Calculated values only: elastic constant C12 and effective electron mass of 7 crystals that contain zinc, obtained with SIESTA 5.4.2 at the vdW-DF-cx level.

```
crystal	C12 (GPa)	electron mass (mₑ)
MgZnSe2 (P3m1)	40.35	0.1
CaZnTe2 (R-3m)	41.38	0.2
MgZnSe2 (R-3m)	48.96	0.2
MgZn4Se2S3 (R3m)	50.62	0.2
ZnPbSeS (R3m)	56.56	0.5
ZnSnO2 (P4mm)	79.41	0.5
TiZnCu2S4 (I-42m)	85.48	1.1
```

Between MgZnSe2 (P3m1) (40.35 GPa) and TiZnCu2S4 (85.48 GPa) lies the whole spread of elastic constant C12 in this table. A larger effective electron mass tends to come with a higher elastic constant C12 in this set. Averaged over the 4 crystals that contain selenium, the elastic constant C12 is 49.12 GPa, against 68.76 GPa for the rest.

Not all of these crystals are known to be makeable. The calculations do not tell, and some exist only on paper.